This screening covers 19 crystals that contain tellurium. For each crystal, the transverse speed of sound, elastic constant C33, formation energy and Poisson's ratio were computed at the PET-OMat-S level using UPET 0.3.1.

```
crystal,transverse speed of sound (km/s),C33 (GPa),formation energy (eV/atom),Poisson's ratio
CoPtTe2 (P-3m1),1.543,180.6,-0.138,0.388
ZrTe (NiAs type),2.838,177.1,-0.830,0.241
Hg4Te2SeS (P4/mmm),1.403,85.9,0.040,0.340
MgMnTe2 (P-3m1),1.936,78.6,-0.456,0.312
GaAuTe2 (R-3m),1.696,77.1,-0.132,0.306
Mg2Zn5CdTe8 (R3m),1.850,74.9,-0.560,0.310
ZnCd3Te4 (P3m1),1.627,67.6,-0.450,0.322
Hg4Te2SeS (P3m1),1.337,65.2,-0.132,0.343
MgPb2Te2Se (P-3m1),1.745,63.9,-0.595,0.285
MgZnHgTe3 (P3m1),1.616,63.2,-0.485,0.325
Hg7Te5Se2 (R3m),1.384,60.9,-0.161,0.317
Cd6HgTe7 (R3m),1.488,58.4,-0.418,0.333
MgCdHgTe3 (P3m1),1.513,56.8,-0.497,0.334
CdPb2Te3 (P-3m1),1.268,53.5,-0.366,0.359
CdCu2PbTe4 (I-42m),1.460,52.8,-0.181,0.356
CrCdTe2 (R3m),1.247,50.5,-0.140,0.399
Cd2HgTe2Se (I-4m2),1.526,45.7,-0.401,0.329
Al2TeS2 (I4_1md),2.351,45.5,-0.885,0.217
K6ZnTe4 (P6_3mc),1.522,18.6,-0.974,0.300
```

Crystals with a higher formation energy tend to have a higher Poisson's ratio. The trend is not strict. Compare GaAuTe2 with MgCdHgTe3. The formation energy is -0.132 eV/atom for GaAuTe2 and -0.497 eV/atom for MgCdHgTe3. The Poisson's ratio, however, is 0.306 for GaAuTe2 and 0.334 for MgCdHgTe3, so that of GaAuTe2 is lower. Averaged over the 4 crystals that contain zinc, the formation energy is -0.617 eV/atom. Averaged over the rest, it is -0.353 eV/atom. Of all crystals listed, Hg4Te2SeS (P4/mmm) has the highest formation energy (0.040 eV/atom). K6ZnTe4 has the lowest formation energy (-0.974 eV/atom).

Calculations of this kind do not show whether all of these crystals can be made. Some of them exist only on paper.